### Calculated effective electron masses of crystals that contain bromine

For 13 crystals that contain bromine, we calculated the effective electron masses with PBE, using VASP, and gathered the results in the table. For the geometry, an earlier relaxation with PBEsol was used. One property here is not a result of the calculations at all: the mean atomic mass follows from the formula alone.

```json
[
  {"crystal": "Ca4BrClF6 (Pm)", "electron mass (mₑ)": 0.578, "mean atomic mass (u)": 32.5},
  {"crystal": "LiCuBrCl (P3m1)", "electron mass (mₑ)": 0.314, "mean atomic mass (u)": 46.5},
  {"crystal": "Cd2H2BrClO2 (P3m1)", "electron mass (mₑ)": 0.280, "mean atomic mass (u)": 46.8},
  {"crystal": "CdHBrO (P6_3mc)", "electron mass (mₑ)": 0.254, "mean atomic mass (u)": 52.3},
  {"crystal": "K2Li3TlI3Br3 (Cm)", "electron mass (mₑ)": 0.714, "mean atomic mass (u)": 77.0},
  {"crystal": "CuAgBr2 (R3m)", "electron mass (mₑ)": 0.141, "mean atomic mass (u)": 82.8},
  {"crystal": "Cs3Rb3IBr2Cl3 (Cmm2)", "electron mass (mₑ)": 0.326, "mean atomic mass (u)": 87.3},
  {"crystal": "Cs3Rb3I2BrCl3 (Cmm2)", "electron mass (mₑ)": 0.322, "mean atomic mass (u)": 91.3},
  {"crystal": "PbSbS2Br (C2/m)", "electron mass (mₑ)": 0.319, "mean atomic mass (u)": 94.6},
  {"crystal": "Cs2BrCl (P4/mmm)", "electron mass (mₑ)": 0.323, "mean atomic mass (u)": 95.3},
  {"crystal": "BaBr2 (Pnma)", "electron mass (mₑ)": 0.670, "mean atomic mass (u)": 99.0},
  {"crystal": "Cs2Pb2Br3Cl3 (Pmmm)", "electron mass (mₑ)": 0.206, "mean atomic mass (u)": 102.6},
  {"crystal": "Cs3I2Br (Cmmm)", "electron mass (mₑ)": 0.296, "mean atomic mass (u)": 122.1}
]
```

K2Li3TlI3Br3 has the largest effective electron mass in the table, at 0.714 mₑ, and CuAgBr2 the smallest, at 0.141 mₑ. In this table, effective electron mass and mean atomic mass show no clear connection. The effective electron mass barely differs between LiCuBrCl (0.314 mₑ) and PbSbS2Br (0.319 mₑ), but the mean atomic mass clearly does, at 46.5 u and 94.6 u. Not all of these crystals are necessarily real. Calculations of this kind do not show which ones can be made, and a few exist only on paper.